Here are the electron affinity, ionisation energy and band gap I calculated for 11 single layers, using PBEsol as implemented in PySCF 2.15.1. For the structures, I took the ones previously relaxed with PBE.

| crystal | electron affinity (eV) | ionisation energy (eV) | band gap (eV) |
|---|---|---|---|
| WMoTe4 | 3.0 | 4.032 | 1.064 |
| MoTe2 | 3.0 | 4.075 | 1.078 |
| InTe | 4.2 | 5.422 | 1.269 |
| MoSe2 | 3.9 | 5.366 | 1.463 |
| WMoSe4 | 3.8 | 5.301 | 1.483 |
| Mo3Se2S4 | 4.1 | 5.741 | 1.603 |
| CdHgBr4 | 4.9 | 7.146 | 2.271 |
| SiSe2 | 3.2 | 5.791 | 2.570 |
| PbBrCl | 4.5 | 7.297 | 2.812 |
| Al3BN4 | 2.3 | 5.391 | 3.125 |
| SiS2 | 3.1 | 6.418 | 3.285 |

The ionisation energy and the band gap broadly go together here, so that a higher ionisation energy usually comes with a larger band gap. CdHgBr4 and Al3BN4 go against the trend. With an ionisation energy of 7.146 eV, CdHgBr4 lies above Al3BN4 at 5.391 eV, while its band gap is smaller, at 2.271 eV against 3.125 eV. InTe is likewise out of line when set next to WMoSe4. It has the higher ionisation energy of the two (5.422 eV, against 5.301 eV for WMoSe4), while its band gap of 1.269 eV is smaller than the 1.483 eV found for WMoSe4. Although the ionisation energy of WMoSe4 (5.301 eV) is close to that of Al3BN4 (5.391 eV), the two crystals are quite far apart in band gap, with 1.483 eV against 3.125 eV.